Below are the lattice parameters a of 13 crystals with the cubic Laves structure. They come from LDA calculations in SIESTA. Unlike the other columns, the mean atomic mass needs no calculation. The formula gives it.

```
crystal,a (Å),mean atomic mass (u)
Au2Pb,7.89,200
CsBi2,9.60,184
RbBi2,9.49,168
SrPt2,7.69,159
KBi2,9.40,152
NaBi2,9.27,147
ScAu2,7.63,146
Cu2Pt,6.62,107
HfNi2,6.75,99
InCu2,6.97,81
ZrCo2,6.74,70
TiCo2,6.49,55
ScNi2,6.72,54
```

The lattice parameter a is largest for CsBi2, at 9.60 Å, and smallest for TiCo2, at 6.49 Å. The lattice parameter a largely follows the mean atomic mass. Crystals with a higher mean atomic mass mostly show a larger lattice parameter a. An exception is Au2Pb. Its mean atomic mass of 200 u is higher than the 168 u of RbBi2. Its lattice parameter a of 7.89 Å is smaller than the 9.49 Å of RbBi2. The 4 crystals that contain bismuth have a mean lattice parameter a of 9.44 Å. The others have a mean of 7.06 Å. Consider NaBi2 9.27 Å, KBi2 9.40 Å, RbBi2 9.49 Å, CsBi2 9.60 Å. Here one element is replaced by the next one down its group. Each step raises the lattice parameter a.